We calculated the density of states near the Fermi level and Fermi velocity of 7 crystals of three elements with AM05 in VASP and give the results in the table. Structural relaxation was done first, with PBEsol, and the calculations here were run on the resulting structures. The mean atomic mass is read off the formula, so it does not depend on the calculations.

```
crystal            DOS within 0.2 eV of the Fermi level (states/eV per atom)  mean Fermi velocity (×10⁵ m/s)  mean atomic mass (u)
TaWC (P3m1)                                                            0.326                             6.7                   126
ZnSnSb2 (P-4m2)                                                        0.299                             6.1                   107
HfMoAs2 (Imm2)                                                         0.195                             3.2                   106
FeNiB2 (Amm2)                                                          0.488                             2.8                    34
Ni2AgAu (P2/m)                                                         1.109                             2.7                   106
Ni2OsSi (Heusler)                                                      1.066                             2.0                    84
Mn2FePt (F-43m)                                                        1.235                             1.8                    90
```

The density of states near the Fermi level and the Fermi velocity tend to run against each other. A higher density of states near the Fermi level usually comes with a lower Fermi velocity. This does not hold for TaWC against HfMoAs2. With 0.326 states/eV per atom its density of states near the Fermi level is higher than the 0.195 states/eV per atom of HfMoAs2, but its Fermi velocity is higher: 6.7 ×10⁵ m/s compared with 3.2 ×10⁵ m/s. The mean Fermi velocity is 2.5 ×10⁵ m/s for the 3 crystals that contain nickel and 4.5 ×10⁵ m/s for those that do not. The highest Fermi velocity in the set belongs to TaWC at 6.7 ×10⁵ m/s, the lowest to Mn2FePt at 1.8 ×10⁵ m/s.